Computed values of the volume per atom, density and minimum direct gap are given for 9 crystals of space group P3m1. We used r2SCAN+rVV10 within VASP.

```
crystal,volume per atom (Å³),density (g/cm³),minimum direct gap (eV)
AlB5P2N4,12.1,2.281,0.644
Al3P2N,16.8,2.590,0.556
TiSn3SeS7,22.7,4.316,0.412
GaAlSb2,28.9,4.880,0.511
AsTeI,32.0,5.698,1.254
SbTeI,36.5,5.699,1.035
LaYO3,14.9,6.167,4.832
Mo2Se3S,20.0,6.379,1.206
BiTeI,38.6,6.648,1.506
```

LaYO3 has the largest minimum direct gap in the table, at 4.832 eV. TiSn3SeS7 has the smallest, at 0.412 eV. In most cases, the crystals with a larger minimum direct gap also have a higher density. AlB5P2N4 and TiSn3SeS7 form an exception. AlB5P2N4 leads in minimum direct gap, with 0.644 eV against 0.412 eV. Its density is lower nonetheless, with 2.281 g/cm³ against 4.316 g/cm³.